Below are the basal-plane phonon-limited resistivity at 300 K, density and electron mean free path at 300 K of 11 crystals of space group I4/mmm. Every value was computed with PBEsol using the unnamed code.

```
crystal,basal-plane phonon-limited resistivity at 300 K (μΩ cm),density (g/cm³),electron mean free path at 300 K (nm)
Li2YB2C,27.9,3.01,6
ZrTi2N3,21.8,6.17,3
Zr4CN2,33.7,6.94,4
Ti2Pd,13.8,7.20,8
Nb4CN2,32.4,8.20,4
Cu3Sn,5.3,9.32,18
Nb2Mo3,4.7,9.77,17
Cu2Ag,2.4,9.88,33
CuRh2,12.8,11.53,5
HfH2,11.8,11.79,17
Pt2Ge,7.0,15.61,23
```

In this set, ZrTi2N3 has the shortest electron mean free path at 300 K, at 3 nm, and Cu2Ag the longest electron mean free path at 300 K, at 33 nm. Broadly speaking, crystals whose electron mean free path at 300 K is longer mostly have a lower basal-plane phonon-limited resistivity at 300 K. This does not hold for Pt2Ge and Nb2Mo3. The electron mean free path at 300 K of Pt2Ge is longer (23 nm against 17 nm), but its basal-plane phonon-limited resistivity at 300 K of 7.0 μΩ cm is higher than the 4.7 μΩ cm of Nb2Mo3.